### Calculated surface energy, electron affinity, mean nearest-neighbour distance and band gap of films that contain sulfur

For 9 films that contain sulfur, the surface energy, electron affinity, mean nearest-neighbour distance and band gap were calculated with PBEsol using VASP, and the results are given below.

```
crystal	crystal structure	film	surface energy (J/m²)	electron affinity (eV)	mean nearest-neighbour distance (Å)	band gap (eV)
ZnHgS2(11-20)	P3m1	3.9 Å	0.228	3.9	2.296	2.2
CdPbTeS(11-20)	R3m	8.4 Å	0.279	3.7	2.662	1.1
GaCuS2(11-20)	P3m1	3.7 Å	0.297	3.5	2.192	2.0
ZnCd3Se2S2(11-20)	R3m	10.3 Å	0.301	4.3	2.461	1.5
SnPb4Se3S2(11-20)	R-3m	8.5 Å	0.347	3.6	2.753	0.8
MgCd4Se4S(100)	Imm2	8.5 Å	0.381	4.3	2.541	1.5
Zn5TeSe2S2(100)	Imm2	6.0 Å	0.435	3.8	2.354	1.4
HfSnS4(100)	P2_1	12.4 Å	0.525	5.9	2.446	0.6
PtS(101)	P4_2/mmc	12.1 Å	0.906	4.9	2.273	0.4
```

Most crystals with a higher surface energy show a smaller band gap, although the pattern is not strict. MgCd4Se4S(100) has a higher surface energy than CdPbTeS(11-20) (0.381 J/m² against 0.279 J/m²), yet its band gap is larger: 1.5 eV against 1.1 eV. The largest band gap in the table belongs to ZnHgS2(11-20) (2.2 eV), the smallest to PtS(101) (0.4 eV).